The table lists formation energy and density of states near the Fermi level for 20 crystals of four elements, calculated with PBEsol in SIESTA. The mean atomic mass is derived from the formula alone.

| crystal | structure | mean atomic mass (u) | formation energy (eV/atom) | DOS within 0.2 eV of the Fermi level (states/eV per atom) |
|---|---|---|---|---|
| Ta2Nb2VN5 | C2/m | 66.87 | -1.37 | 0.46 |
| Zr2TiNbN2 | Amm2 | 58.54 | -1.47 | 0.46 |
| BaSrNb2O6 | P4/mmm | 50.68 | -3.10 | 0.25 |
| Ta2V3CN4 | I4/mmm | 58.28 | -1.19 | 0.63 |
| ZrHfV4Co4 | Cmmm | 70.92 | 0.08 | 0.80 |
| Ni3Pt2Si3Ge2 | P3m1 | 79.58 | -0.09 | 0.46 |
| Ba2Cu2AsP | P-6m2 | 84.61 | -0.79 | 0.13 |
| HfNbPb2O6 | P4/mmm | 78.18 | -2.48 | 0.33 |
| TaMo2CN2 | Cm | 68.81 | -0.86 | 0.29 |
| HgSnPbSe3 | P3m1 | 127.24 | -0.47 | 0.07 |
| HfTaVC3 | P3m1 | 74.40 | -0.76 | 0.28 |
| KYNiO3 | Imm2 | 39.12 | -2.16 | 0.28 |
| ZrTaMoSi6 | P2 | 59.63 | -0.59 | 0.29 |
| Ga2InAs2N | P3m1 | 69.69 | -0.05 | 0.12 |
| Y2PTe2Se | P-3m1 | 90.49 | -0.86 | 0.92 |
| ZrTiSiGe | Pm | 59.95 | -0.82 | 0.28 |
| NiAgPI | R3m | 81.11 | 0.03 | 0.60 |
| LaCoSeO2 | Pmm2 | 61.76 | -1.87 | 0.64 |
| HgGeTeS | P4/mmm | 108.22 | -0.21 | 0.28 |
| VAgSeO | Pmm2 | 63.45 | -0.79 | 0.42 |

The highest density of states near the Fermi level belongs to Y2PTe2Se (0.92 states/eV per atom), the lowest to HgSnPbSe3 (0.07 states/eV per atom). Mean atomic mass and density of states near the Fermi level are not clearly related in these data. With almost equal mean atomic masses, 70.92 u and 69.69 u, ZrHfV4Co4 and Ga2InAs2N still differ clearly in density of states near the Fermi level: 0.80 states/eV per atom against 0.12 states/eV per atom.